For 8 crystals that contain niobium we calculated mean nearest-neighbour distance and minimum optical phonon frequency with PET-OMat-S, using UPET 0.3.1, and collected the results in the table.

```
crystal,structure,mean nearest-neighbour distance (Å),min. optical phonon at Γ (cm⁻¹)
NbIr2MoO8,Pm,2.000,-79.66
Nb3W3C5,Cm,2.112,77.71
ScNbPb2O6,P4/mmm,2.170,-202.30
Ta8Nb2C5,C2/m,2.192,77.39
Hf2Nb2N3,R3m,2.229,62.44
NbMoSi2Ge2,F222,2.590,127.60
TiTaNb2Rh4,Amm2,2.672,94.48
Nb3W4,Cm,2.764,88.36
```

Nb3W4 tops the table in mean nearest-neighbour distance with 2.764 Å, while NbIr2MoO8 comes last with 2.000 Å. There is a tendency for the mean nearest-neighbour distance to be larger in crystals whose minimum optical phonon frequency is higher. Compare Nb3W3C5 with Hf2Nb2N3. With 77.71 cm⁻¹, Nb3W3C5 has a higher minimum optical phonon frequency than Hf2Nb2N3 (62.44 cm⁻¹), and still its mean nearest-neighbour distance of 2.112 Å is smaller than that of Hf2Nb2N3, which is 2.229 Å. One point on the frequencies listed: a negative number marks an imaginary frequency, and that means the crystal is not stable in the structure shown.